### Point defects in crystals that contain oxygen: calculated maximum gap near the Fermi level and maximum atomic spin moment

The table lists the maximum gap near the Fermi level and maximum atomic spin moment of 14 point defects in crystals that contain oxygen, calculated with BLYP in VASP. A prior relaxation with PBE provided the crystal structures for these calculations.

\begin{tabular}{lrrrr}
\hline
crystal & crystal structure & defect & max. gap near the Fermi level (eV) & max. spin moment of an atom (μB) \\
\hline
Na2SO4 & Fddd & S vacancy, cell of 27 atoms & 2.2 & 1.2 \\
ZrHfSiGeO8 & I-4 & Nb-doped, cell of 48 atoms & 2.7 & 0.8 \\
Hf2SiGeO8 & I-4 & Ta-doped, cell of 24 atoms & 3.6 & 0.7 \\
ZrHfGe2O8 & I-4 & Ge vacancy (site 1 of 2), cell of 23 atoms & 3.2 & 0.6 \\
TaNbO5 & Pmc2\_1 & 10\% N & 1.3 & 0.5 \\
Ta2O5 & Cmmm & 5\% N & 1.3 & 0.5 \\
GeO2 & P4\_2/mnm & P-doped, cell of 24 atoms & 0.5 & 0.4 \\
Al2O3 & R-3c & Al vacancy, cell of 39 atoms & 5.7 & 0.4 \\
TiSi2O6 & C2 & P-doped, cell of 36 atoms & 1.4 & 0.4 \\
BaZrO3 & cubic perovskite & 8.33\% As & 2.1 & 0.3 \\
NaScO2 & R-3m & Sc vacancy, cell of 27 atoms & 4.2 & 0.3 \\
Y2Si2O7 & C2/m & Y vacancy, cell of 32 atoms & 5.0 & 0.3 \\
SrTiO3 & R3m & Bi-doped, cell of 35 atoms & 1.3 & 0.2 \\
SnO2 & Pbcn & In-doped, cell of 24 atoms & 1.1 & 0.1 \\
\hline
\end{tabular}

The data give no sign of a clear connection between maximum atomic spin moment and maximum gap near the Fermi level. The maximum gap near the Fermi level ranges from 0.5 eV for P-doped GeO2 to 5.7 eV for the Al vacancy in Al2O3.